# Volume per atom and density of crystals of space group C2/c that contain germanium

This table collects calculated volume per atom and density for 8 crystals of space group C2/c that contain germanium, obtained with PET-OMat-S in UPET.

| crystal | volume per atom (Å³) | density (g/cm³) |
|---|---|---|
| ZnGeO3 | 12.50 | 4.94 |
| ZrSiGe | 17.55 | 6.05 |
| Ga2Co3GeSn | 14.44 | 8.34 |
| HfSiGe | 17.08 | 9.05 |
| SiGe | 21.94 | 3.81 |
| Li5GeP3 | 16.69 | 2.21 |
| GeO2 | 16.62 | 3.48 |
| TiSiGe | 15.15 | 5.43 |

The values of density span from 9.05 g/cm³ for HfSiGe down to 2.21 g/cm³ for Li5GeP3. Within this table, the density cannot be read from the volume per atom. The density equals the mean atomic mass divided by the volume per atom. With the mass in u and the volume in Å³, multiplying by 1.6605 gives the density in g/cm³. The density grows steadily along TiSiGe 5.43 g/cm³, ZrSiGe 6.05 g/cm³, HfSiGe 9.05 g/cm³, where one element moves down its group.